## Crystals of space group Cmcm that contain nitrogen: mean nearest-neighbour distance and density

Listed: 9 crystals of space group Cmcm that contain nitrogen, with their mean nearest-neighbour distance and density from PBE calculations in VASP. The mean atomic mass is not a calculated result. It follows from the formula.

```
crystal	mean atomic mass (u)	mean nearest-neighbour distance (Å)	density (g/cm³)
Al2GaN3	27.62	1.9025	4.37
Mg2InN	44.36	2.3399	4.23
YSc2In2N5	47.85	2.2970	6.18
Zr2NbN3	52.90	2.2418	7.52
Zn2InN	64.90	2.2743	6.34
Hf3N2O3	76.44	2.0945	9.02
Zr3BiN	99.33	2.4398	8.58
VPb3N3	102.08	2.1260	8.86
InPb2N	135.81	2.6501	9.34
```

The density tends to be higher where the mean atomic mass is higher. Mg2InN and Al2GaN3 go against this. Mg2InN has the higher mean atomic mass (44.36 u against 27.62 u), yet its density is lower: 4.23 g/cm³ against 4.37 g/cm³.

Density is mean atomic mass over volume per atom. For Mg2InN the denominator is 17.40 Å³, for Al2GaN3 it is 10.49 Å³, and this difference outweighs the heavier atoms of Mg2InN. Hence Mg2InN is less dense than Al2GaN3. Density: maximum 9.34 g/cm³ (InPb2N), minimum 4.23 g/cm³ (Mg2InN).